## Overview of mean nearest-neighbour distance and density of states near the Fermi level for films with (010) faces

The table below lists the mean nearest-neighbour distance and density of states near the Fermi level of 10 films with (010) faces, all calculated with revPBE in SIESTA.

```
crystal            crystal structure                     film  mean nearest-neighbour distance (Å)  DOS within 0.2 eV of the Fermi level (states/eV per atom)
TcO2(010)                     P2_1/c                    4.8 Å                                1.901                                                        0.5
Ti3Sn3S2O10(010)                   –   10 Å, S at the surface                                2.056                                                        0.1
Ti3Sn3Se2O10(010)                  –  10 Å, Se at the surface                                2.072                                                        0.2
TiSi(010)                       Cmmm                    4.1 Å                                2.645                                                        0.5
Nb2CoW2Mo(010)                     –   9 Å, Co at the surface                                2.667                                                        1.0
Nb2W2MoSi(010)                     –   9 Å, Si at the surface                                2.696                                                        0.8
TiMo(010)                       Cmmm                   11.6 Å                                2.701                                                        1.2
Cu2AgSn(010)                  P2_1/m                    4.5 Å                                2.714                                                        0.6
NbWMo(010)                         –   9 Å, Mo at the surface                                2.738                                                        0.9
TaNb2W2Mo(010)                     –   9 Å, Ta at the surface                                2.741                                                        0.8
```

- The largest mean nearest-neighbour distance in the table belongs to TaNb2W2Mo(010) (2.741 Å), the smallest mean nearest-neighbour distance to TcO2(010) (1.901 Å).
- On the whole, the density of states near the Fermi level and the mean nearest-neighbour distance go up together: a higher density of states near the Fermi level tends to come with a larger mean nearest-neighbour distance.
- The trend breaks for Nb2CoW2Mo(010) and Cu2AgSn(010). Nb2CoW2Mo(010) has a density of states near the Fermi level of 1.0 states/eV per atom and Cu2AgSn(010) one of 0.6 states/eV per atom, yet the mean nearest-neighbour distance is 2.667 Å for Nb2CoW2Mo(010) and 2.714 Å for Cu2AgSn(010), so smaller for Nb2CoW2Mo(010).
- TiMo(010) and TaNb2W2Mo(010) are a further case. With a density of states near the Fermi level of 1.2 states/eV per atom against 0.8 states/eV per atom, TiMo(010) has the higher density of states near the Fermi level, and still its mean nearest-neighbour distance is smaller: 2.701 Å for TiMo(010), 2.741 Å for TaNb2W2Mo(010).